Using VASP at the LAK level, we have calculated the mean nearest-neighbour distance and density of 10 elemental crystals, and the table below sets them side by side.

```
crystal  structure  mean nearest-neighbour distance (Å)  density (g/cm³)
Au             hcp                                2.987            16.94
Si            Ia-3                                2.305             2.50
C         P6_3/mmc                                1.546             3.48
Ge        P6_3/mmc                                2.503             4.97
Te           Pm-3m                                3.239             6.24
Be             hcp                                2.210             1.89
Cu             hcp                                2.584             8.63
Cu        P6_3/mmc                                2.584             8.65
W              hcp                                2.761            18.38
C             Ia-3                                1.451             3.53
```

- In the table, W has the highest density and Be the lowest, with values of 18.38 g/cm³ and 1.89 g/cm³ respectively.
- We can see a general tendency here: where the mean nearest-neighbour distance is larger, the density is mostly higher as well.
- The tendency does not hold for Si and C (Ia-3). With a larger mean nearest-neighbour distance (2.305 Å against 1.451 Å), Si still has a lower density (2.50 g/cm³ against 3.53 g/cm³).